The net spin moments per atom of 11 crystals that contain cobalt were calculated with r2SCAN by means of the unnamed code. The values are reported in the table below. Relaxation of the crystal structures had been carried out with PBEsol before the present calculations were made. Unlike the other quantities, the mean atomic mass follows from the formula and is not a calculated result.

```
crystal             mean atomic mass (u)  net moment per atom (μB)
Fe9CoPt2 (P2/m)                       79                     2.355
LaTbCo4 (F-43m)                       89                     1.638
Fe4CoPd5 (P4/mmm)                     81                     1.613
Co4Pd (C2/m)                          68                     1.549
MnFeCoNi6Pd3 (Pm)                     70                     1.202
VCo6Ge6 (P6/mmm)                      65                     0.618
CoRuSiGe (P2_1)                       65                     0.253
MgCoPb2O4 (P4/mmm)                    70                     0.051
CoHg3O4 (Pm)                          91                     0.000
FeCoPt6 (I4/mmm)                     161                     0.000
ZnCoO2 (P-4m2)                        39                     0.000
```

For these crystals, knowledge of the net spin moment per atom gives no clear indication of the mean atomic mass. A mean net spin moment per atom of 0.017 μB is obtained for the 3 crystals that contain oxygen, as compared with 1.153 μB for the others.